For 12 point defects in crystals that contain tin I give here the distance to the site's neighbours and maximum gap near the Fermi level. The values come from my own calculations with PBEsol, run in the unnamed code.

```
crystal     crystal structure                      defect  mean distance to neighbours (Å)  max. gap near the Fermi level (eV)
Sn2S3                    Pnma                    12.5% Bi                            2.760                               0.303
IrSnSe                 P2_1/c  As-doped, cell of 36 atoms                            2.563                               0.365
Cu2ZnSnSe4              I-42m  Mg-doped, cell of 32 atoms                            2.559                               0.225
Si4GeSnC4                 I-4  Bi-doped, cell of 40 atoms                            2.493                               0.652
CdSnP2                  I-42d  Ag-doped, cell of 32 atoms                            2.453                               0.313
Cu2ZnSnS4                 I-4  Au-doped, cell of 32 atoms                            2.450                               0.325
SnS2                    Fd-3m  Ge-doped, cell of 48 atoms                            2.434                               0.942
CdSnO3                    R-3   S-doped, cell of 40 atoms                            2.431                               0.725
SiSn6O8                 F-43m  Pb-doped, cell of 30 atoms                            2.227                               1.184
Sr4SnO6                  R-3c  In-doped, cell of 44 atoms                            2.183                               3.132
SnO2                     Pbcn   H-doped, cell of 24 atoms                            2.172                               1.805
Si4SnC5                    Cm  Ga-doped, cell of 50 atoms                            2.036                               0.851
```

A larger maximum gap near the Fermi level mostly goes with a smaller distance to the site's neighbours in this table. The tendency does not hold for As-doped IrSnSe and Ag-doped CdSnP2: with 0.365 eV the maximum gap near the Fermi level of As-doped IrSnSe is larger than the 0.313 eV of Ag-doped CdSnP2, while the distance to the site's neighbours of As-doped IrSnSe, 2.563 Å, is larger than that of Ag-doped CdSnP2, 2.453 Å. Among the crystals that contain oxygen, 4 in all, the distance to the site's neighbours averages 2.253 Å. The remaining crystals average 2.469 Å.